### Change in volume per atom and distance to the site's neighbours computed for point defects in crystals that contain arsenic

We collect here the change in volume per atom and distance to the site's neighbours of 8 point defects in crystals that contain arsenic. Each value was computed with MACE-MPA-0 using MACE.

| crystal | crystal structure | defect | change in volume (%) | mean distance to neighbours (Å) |
|---|---|---|---|---|
| Al2In2Sb3As | Pmm2 | 25% Ti | −1.635 | 2.70 |
| CdAs2 | I4_122 | Ag-doped, cell of 24 atoms | −0.480 | 2.71 |
| NaLiFe2As2 | P4mm | P-doped, cell of 24 atoms | −0.475 | 2.19 |
| Ga2InSb2As | I-4m2 | Hf-doped, cell of 30 atoms | −0.429 | 2.77 |
| AlIn3Sb3As | Pmmm | 5.56% Cd | −0.126 | 3.07 |
| Ga5SbAs2P2 | R3m | Zn-doped, cell of 30 atoms | −0.110 | 2.51 |
| Ga4As3P | R3m | 6.25% Zn | 0.194 | 2.44 |
| AlIn3AsP3 | P3m1 | 16.7% Si | 1.191 | 2.54 |

Within this table, the change in volume per atom and the distance to the site's neighbours show no evident correlation. A mean distance to the site's neighbours of 2.77 Å is found for the 4 crystals that contain indium. The other crystals give a mean of 2.46 Å. The distance to the site's neighbours ranges from 2.19 Å for P-doped NaLiFe2As2 to 3.07 Å for AlIn3Sb3As with 5.56% Cd.